**Band gaps calculated for crystals that contain mercury**

The table gives the band gaps calculated for 9 crystals that contain mercury. The calculations were performed with VASP 6.6.1 at the HSE06 level. The structures used here were obtained from a preceding relaxation with r2SCAN. The values of the mean atomic mass follow from the formula of each crystal and are not computed quantities.

```json
[
  {"crystal": "HgTe (rock salt)", "band gap (eV)": 0.00, "mean atomic mass (u)": 164.1},
  {"crystal": "Hg4TeSe2S (P4/mmm)", "band gap (eV)": 0.00, "mean atomic mass (u)": 140.0},
  {"crystal": "In2HgTe4 (Aem2)", "band gap (eV)": 1.07, "mean atomic mass (u)": 134.4},
  {"crystal": "HgS (P4_2/mnm)", "band gap (eV)": 0.53, "mean atomic mass (u)": 116.3},
  {"crystal": "TiCu2HgTe4 (I-42m)", "band gap (eV)": 0.70, "mean atomic mass (u)": 110.7},
  {"crystal": "Zn3HgTe2Se2 (P3m1)", "band gap (eV)": 0.45, "mean atomic mass (u)": 101.2},
  {"crystal": "GaCuHg2Se3S (P1)", "band gap (eV)": 0.61, "mean atomic mass (u)": 100.4},
  {"crystal": "NaGaHg2Se3S (Cm)", "band gap (eV)": 1.23, "mean atomic mass (u)": 95.4},
  {"crystal": "ZnHgS2 (Pmc2_1)", "band gap (eV)": 1.63, "mean atomic mass (u)": 82.5}
]
```

A higher mean atomic mass is generally accompanied by a smaller band gap, although the trend is not strict. This tendency does not hold for In2HgTe4 and Zn3HgTe2Se2. Although In2HgTe4 has the higher mean atomic mass of the two (134.4 u against 101.2 u), its band gap, 1.07 eV, is larger than that of Zn3HgTe2Se2, 0.45 eV. The mean band gap amounts to 0.44 eV for the 5 crystals that contain tellurium and to 1.00 eV for the others.